## Crystals that contain tin: formation energy and mean nearest-neighbour distance

For each of 19 crystals that contain tin, the table gives formation energy and mean nearest-neighbour distance. These are PBEsol results obtained with VASP.

```
crystal              formation energy (eV/atom)  mean nearest-neighbour distance (Å)
In5Ag4Sn3 (Cm)                          −0.0461                               2.9031
Sn4SeS3 (R-3m)                          −0.4511                               2.8874
Zn2SnPb2S5 (R3m)                        −0.4756                               2.6692
InSnO4 (I-4m2)                          −1.2904                               2.0666
AgSnSb3 (Cm)                             0.1311                               3.0093
HfSnO2 (P321)                           −1.6781                               2.0911
Ni3Cu2AuSn2 (Pm)                        −0.1107                               2.5732
Sn2Pb2Se3S (I4/mmm)                     −0.4866                               2.9634
Cu3AuSn4 (Pmma)                         −0.0849                               2.6378
Si3Sn2Pb3 (P3m1)                         0.3190                               2.6261
Zn4Sn4Sb2AsP5 (P1)                      −0.1091                               2.4382
MgZnSn2As4 (Aem2)                       −0.1788                               2.5013
Ag2PdSn (Pmmn)                          −0.2232                               2.7927
CdSnTeSe (P4mm)                         −0.3530                               2.8637
CuAu2Sn3 (P6_3/mmc)                     −0.1825                               2.6817
CdSn2Pb3Se6 (Cmmm)                      −0.4841                               2.9051
Ni2Pd7Sn2Sb (P-3m1)                     −0.3590                               2.6658
Ti2SiSn (Pmmm)                          −0.3733                               2.7377
Ni2CuSn3 (R-3c)                         −0.2308                               2.5311
```

The formation energy of Si3Sn2Pb3, 0.3190 eV/atom, is the highest in the table. That of HfSnO2, −1.6781 eV/atom, is the lowest. No clear connection between mean nearest-neighbour distance and formation energy is apparent here.

Some of these crystals exist only on paper. The calculations do not show whether each can be made.